# The mean nearest-neighbour distance, density and formation energy of crystals of four elements

With SevenNet-0+D3(BJ) in SevenNet 0.13.0, the mean nearest-neighbour distance, density and formation energy were calculated for 10 crystals of four elements, and the table collects the results. Unlike the other columns, the mean atomic mass is fixed by the formula alone. These calculations say nothing about whether all the crystals can be made. Some of them exist only on paper.

| crystal | structure | mean nearest-neighbour distance (Å) | mean atomic mass (u) | density (g/cm³) | formation energy (eV/atom) |
|---|---|---|---|---|---|
| ZrGePb2O6 | I4mm | 2.077 | 67.42 | 8.7 | -2.0292 |
| TiSnPb2O6 | P4/mmm | 2.150 | 67.70 | 8.6 | -1.9413 |
| BaTaNO2 | P4mm | 2.148 | 72.86 | 8.6 | -2.4495 |
| BaSrHf2O6 | Amm2 | 2.237 | 67.79 | 7.9 | -3.5040 |
| Ba2ZrTiO6 | P4mm | 2.152 | 50.97 | 6.0 | -3.2890 |
| Ba2ZrTiO6 | Pmm2 | 2.152 | 50.97 | 5.9 | -3.2774 |
| ScGa2InO6 | P-3m1 | 1.991 | 39.52 | 5.7 | -2.3214 |
| AlCdAsSe | R3m | 2.461 | 73.32 | 4.9 | -0.4970 |
| BaAlGaO4 | P6_3 | 1.929 | 42.58 | 4.5 | -2.7153 |
| Cs2Cu2Br3Cl3 | Cm | 2.679 | 73.90 | 4.4 | -1.1992 |

Where the mean nearest-neighbour distance is larger, the mean atomic mass is mostly higher too. A counterexample is Ba2ZrTiO6 (P4mm), whose mean nearest-neighbour distance of 2.152 Å is larger than the 2.148 Å of BaTaNO2, while its mean atomic mass, 50.97 u, is lower than the 72.86 u found for BaTaNO2. No crystal in the table exceeds the mean nearest-neighbour distance of Cs2Cu2Br3Cl3 (2.679 Å), and none falls below that of BaAlGaO4 (1.929 Å). Although the mean nearest-neighbour distance of TiSnPb2O6 (2.150 Å) is close to that of Ba2ZrTiO6 (Pmm2) (2.152 Å), their mean atomic mass differs clearly: 67.70 u against 50.97 u.